**Crystals that contain germanium: mean nearest-neighbour distance, formation energy and density**

This table lists the mean nearest-neighbour distance, formation energy and density of 12 crystals that contain germanium. The values were calculated with PBEsol in the unnamed code.

```
crystal      structure  mean nearest-neighbour distance (Å)  formation energy (eV/atom)  density (g/cm³)
Al2SiGeO7           Cm                                 1.70                     -2.5988              3.8
Ba2ZrGeO6       P4/mmm                                 2.13                     -2.8154              6.7
CoGe2           rutile                                 2.27                     -0.1307              6.9
GeSnPb3C3         P3m1                                 2.31                      1.1685              8.5
MgCo6Si4Ge2       P3m1                                 2.35                     -0.4762              6.8
ZrSi2Ge3         I-4m2                                 2.44                      0.2477              4.3
PdPtSiGe        Pmc2_1                                 2.46                     -0.5926             10.9
CdCu2GeTe4       I-42m                                 2.59                     -0.1320              6.1
GeSn              P3m1                                 2.62                      0.0824              5.5
LaCuAuGe2        I-4m2                                 2.66                     -0.6190              9.5
Cu4GeTe5          R-3m                                 2.71                      0.0128              7.8
GeSnTe2         P4/mmm                                 3.06                     -0.1592              6.5
```

The mean nearest-neighbour distance does not show a clear connection to the formation energy here. GeSnPb3C3 has a mean nearest-neighbour distance of 2.31 Å, and MgCo6Si4Ge2 has 2.35 Å. These are nearly the same. Their values of formation energy, 1.1685 eV/atom and -0.4762 eV/atom, are clearly different. The table spans values of the mean nearest-neighbour distance from 1.70 Å to 3.06 Å. The top value is found for GeSnTe2. The bottom value is found for Al2SiGeO7.